The table listed the band gap and electron affinity of 15 films with (010) faces, calculated with HSE06@PBE in GPAW 26.7.0. The crystal structures had been relaxed beforehand with PBEsol.

```json
[
  {"crystal": "Ge3TeSeS(010)", "crystal structure": "Cm", "film": "5.9 Å", "band gap (eV)": 0.91, "electron affinity (eV)": 4.04},
  {"crystal": "Al2Ga3AsP4(010)", "crystal structure": "Cm", "film": "5.8 Å", "band gap (eV)": 1.07, "electron affinity (eV)": 4.81},
  {"crystal": "GaInS3(010)", "crystal structure": "Cc", "film": "10.0 Å", "band gap (eV)": 1.46, "electron affinity (eV)": 4.76},
  {"crystal": "Ga3As2P(010)", "crystal structure": "Imm2", "film": "11.8 Å", "band gap (eV)": 1.58, "electron affinity (eV)": 3.79},
  {"crystal": "AlIn2P3(010)", "crystal structure": "Cc", "film": "12.2 Å", "band gap (eV)": 1.88, "electron affinity (eV)": 3.93},
  {"crystal": "AlGaInP3(010)", "crystal structure": "Imm2", "film": "7.9 Å", "band gap (eV)": 1.92, "electron affinity (eV)": 3.89},
  {"crystal": "Al3Ga2As2P3(010)", "crystal structure": "Cm", "film": "7.8 Å", "band gap (eV)": 1.93, "electron affinity (eV)": 3.96},
  {"crystal": "Ga2Se3(010)", "crystal structure": "Cc", "film": "11.7 Å", "band gap (eV)": 2.15, "electron affinity (eV)": 3.78},
  {"crystal": "ZnBeTeS(010)", "crystal structure": "Cm", "film": "9.7 Å", "band gap (eV)": 2.85, "electron affinity (eV)": 3.31},
  {"crystal": "AlBN2(010)", "crystal structure": "Cm", "film": "6.7 Å", "band gap (eV)": 3.38, "electron affinity (eV)": 2.38},
  {"crystal": "Cs2HfS3(010)", "crystal structure": "P2_1/m", "film": "3.9 Å", "band gap (eV)": 3.67, "electron affinity (eV)": 1.59},
  {"crystal": "CaHgF4(010)", "crystal structure": "Cmmm", "film": "11.1 Å", "band gap (eV)": 3.82, "electron affinity (eV)": 4.71},
  {"crystal": "GaHO2(010)", "crystal structure": "Pnma", "film": "7.4 Å", "band gap (eV)": 4.30, "electron affinity (eV)": 3.73},
  {"crystal": "ZrHfO4(010)", "crystal structure": "P2_1/m", "film": "5.2 Å", "band gap (eV)": 4.67, "electron affinity (eV)": 1.90},
  {"crystal": "TaAlO4(010)", "crystal structure": "C2/c", "film": "5.0 Å", "band gap (eV)": 4.84, "electron affinity (eV)": 3.15}
]
```

The table showed a tendency for crystals of larger band gap to have a smaller electron affinity. Not every crystal followed this tendency. CaHgF4(010), with a band gap of 3.82 eV, had a larger band gap than Ga3As2P(010) (1.58 eV), yet its electron affinity of 4.71 eV was larger than the 3.79 eV of Ga3As2P(010). Al2Ga3AsP4(010) showed the largest electron affinity in the table (4.81 eV), while the smallest electron affinity, 1.59 eV, was found for Cs2HfS3(010).